### Computed minimum direct gap, ionisation energy and electron affinity for films with (110) faces

Using GPAW 26.7.0 at the r2SCAN level, the minimum direct gap, ionisation energy and electron affinity were worked out for 10 films with (110) faces, as the table shows.

```
crystal        crystal structure              film  minimum direct gap (eV)  ionisation energy (eV)  electron affinity (eV)
TiRhAs(110)         half-Heusler             8.2 Å                    0.211                     4.2                     4.0
TlCuSe2(110)               I-42d             6.2 Å                    0.342                     5.1                     4.7
Na3Sb(110)                 Fm-3m            10.7 Å                    0.670                     3.4                     2.7
SiGe(110)            zinc blende  11.7 Å, H-capped                    1.220                     4.6                     3.4
AlSb(110)            zinc blende             8.7 Å                    1.602                     5.1                     4.1
SnO2(110)                 rutile             6.8 Å                    1.748                     8.1                     6.4
CsYHgSe3(110)               Cmcm             4.1 Å                    2.337                     5.1                     2.8
HfSnO4(110)               I4_1md             7.3 Å                    2.941                     8.1                     5.1
ZrO2(110)               I4_1/amd             7.1 Å                    3.752                     6.1                     2.4
CaBrCl(110)                 P2/m            10.6 Å                    5.151                     7.2                     2.0
```

The ionisation energy and the minimum direct gap tended to go up together in this table. Not every pair followed this tendency. SnO2(110) had the higher ionisation energy (8.1 eV against 6.1 eV for ZrO2(110)), yet its minimum direct gap was smaller: 1.748 eV against 3.752 eV. A similar departure appeared when TlCuSe2(110) was set beside SiGe(110). Although the ionisation energy of TlCuSe2(110) was higher, at 5.1 eV to 4.6 eV, its minimum direct gap was smaller, at 0.342 eV against 1.220 eV. The largest minimum direct gap belonged to CaBrCl(110) (5.151 eV), the smallest to TiRhAs(110) (0.211 eV).